Crystals that contain selenium: density and band gap

The table below lists the density and band gap of 12 crystals that contain selenium, calculated with mBEEF in VASP.

| crystal | density (g/cm³) | band gap (eV) |
|---|---|---|
| Ca2SeS (P-4m2) | 2.330 | 3.87 |
| Rb2Se (antifluorite) | 3.128 | 2.44 |
| MgSe (P4_2/mnm) | 3.143 | 3.77 |
| Cs4SeS (R-3m) | 3.620 | 2.36 |
| Sc2GeTe2Se2 (R-3m) | 4.362 | 0.00 |
| LaScSe3 (Pnma) | 5.310 | 1.82 |
| CdSe (wurtzite) | 5.418 | 1.27 |
| HfZnCu2Se4 (I-4) | 6.167 | 1.27 |
| Sn2PbSe3 (P-3m1) | 6.731 | 0.00 |
| InCuSe2 (R-3m) | 6.868 | 0.00 |
| InAgSe2 (R-3m) | 6.901 | 0.00 |
| InAuSe2 (R-3m) | 8.897 | 0.00 |

The density ranged from 2.330 g/cm³ for Ca2SeS to 8.897 g/cm³ for InAuSe2. The band gap and the density mostly moved in opposite directions: where the band gap was larger, the density was usually lower. Comparing HfZnCu2Se4 with Sc2GeTe2Se2 gave an exception. HfZnCu2Se4 had a larger band gap, 1.27 eV against 0.00 eV, and still a density that was higher, 6.167 g/cm³ against 4.362 g/cm³. In the series InCuSe2 6.868 g/cm³, InAgSe2 6.901 g/cm³, InAuSe2 8.897 g/cm³, where one element moved down its group, the density increased at every step. We split the table into the 3 crystals that contain indium and the rest. Their mean densities were 7.555 g/cm³ and 4.468 g/cm³.